Below are the outward shift of the neighbours and maximum shift of a host atom of 10 point defects in crystals that contain germanium, all computed with Tersoff using LAMMPS.

```
crystal  crystal structure                                                defect  mean outward shift of neighbours (Å)  max. shift of a host atom (Å)
Si7Ge3                  Cm            Ge vacancy (site 2 of 3), cell of 29 atoms                                   0.2                          0.241
Si3Ge5                P3m1            Ge vacancy (site 2 of 5), cell of 31 atoms                                   0.1                          0.137
Si4Ge                 Imma                   Si-on-Ge antisite, cell of 30 atoms                                   0.0                          0.035
Si11Ge                P3m1                          Ge vacancy, cell of 47 atoms                                   0.1                          0.228
Si4Ge3                  Cm     Si-on-Ge antisite (site 1 of 6), cell of 28 atoms                                   0.0                          0.035
Si5Ge3                C2/c  Ge vacancy (next to 1 Ge and 3 Si), cell of 31 atoms                                   0.2                          0.207
SiGe9                  I-4                   Ge-on-Si antisite, cell of 40 atoms                                   0.0                          0.033
SiGe3                 P3m1     Ge-on-Si antisite (site 1 of 3), cell of 36 atoms                                   0.0                          0.035
SiGe2                 P3m1     Ge-on-Si antisite (site 2 of 4), cell of 36 atoms                                   0.0                          0.037
SiGe                    Pm     Ge-on-Si antisite (site 4 of 4), cell of 32 atoms                                   0.0                          0.035
```

On the whole, the maximum shift of a host atom is larger where the outward shift of the neighbours is larger. Compare the Ge vacancy in Si5Ge3 and the Ge vacancy in Si11Ge: the outward shift of the neighbours of the Ge vacancy in Si5Ge3 is larger (0.2 Å against 0.1 Å), but its maximum shift of a host atom is smaller (0.207 Å against 0.228 Å).